Table of electron affinity and mean nearest-neighbour distance for films with (100) faces

Using HSE06 as implemented in the unnamed plane-wave code, the electron affinity and mean nearest-neighbour distance of 9 films with (100) faces were calculated. The results are shown below.

| crystal | crystal structure | film | electron affinity (eV) | mean nearest-neighbour distance (Å) |
|---|---|---|---|---|
| MgSn2Pb2Se5(100) | Imm2 | 8.3 Å | 3.2 | 2.714 |
| Ba2Cu2O3(100) | C2/m | 19.4 Å | 1.2 | 1.987 |
| Pb3O4(100) | Pbam | 13.6 Å | 4.3 | 2.199 |
| CdAg2SiS4(100) | I-42m | 11.0 Å | 4.7 | 2.246 |
| TeO2(100) | P2_12_12_1 | 10.7 Å | 3.5 | 1.860 |
| LaZnPO(100) | P4/nmm | 12.0 Å | 2.2 | 2.355 |
| Mg2ZnSe2S(100) | Cmc2_1 | 18.5 Å | 3.1 | 2.435 |
| Ag2GeTeS2(100) | Imm2 | 8.3 Å | 4.0 | 2.355 |
| Bi2SO2(100) | Pnnm | 3.8 Å | 3.0 | 2.230 |

In this table, the mean nearest-neighbour distance and the electron affinity show no clear relation to each other. Among these crystals, MgSn2Pb2Se5(100) has the largest mean nearest-neighbour distance, at 2.714 Å, and TeO2(100) the smallest, at 1.860 Å. CdAg2SiS4(100) and Bi2SO2(100) have nearly the same mean nearest-neighbour distance, 2.246 Å and 2.230 Å, but clearly different electron affinities, 4.7 eV and 3.0 eV.